Calculated formation energy and lattice parameter c are given for 6 crystals of space group P6_3/mmc that contain nickel. The calculations used revPBE and were run in SIESTA 5.4.2. The mean atomic mass is not a calculated quantity. It follows directly from the chemical formula.

\begin{tabular}{lrrr}
\hline
crystal & mean atomic mass (u) & formation energy (eV/atom) & c (Å) \\
\hline
CoNiSi & 48.6 & -0.4123 & 4.98 \\
NiIrSi & 93.0 & -0.4572 & 5.45 \\
NiAs & 66.8 & 0.1423 & 4.93 \\
NiPdSi & 64.4 & -0.4614 & 5.53 \\
NiPtSi & 94.0 & -0.4546 & 5.54 \\
InNi2 & 77.4 & 0.0325 & 5.33 \\
\hline
\end{tabular}

Crystals with a higher formation energy tend to have a smaller lattice parameter c, though not in every case. The tendency does not hold for NiPtSi compared with NiIrSi. With a higher formation energy (-0.4546 eV/atom, against -0.4572 eV/atom for NiIrSi), NiPtSi has a larger lattice parameter c, 5.54 Å against 5.45 Å.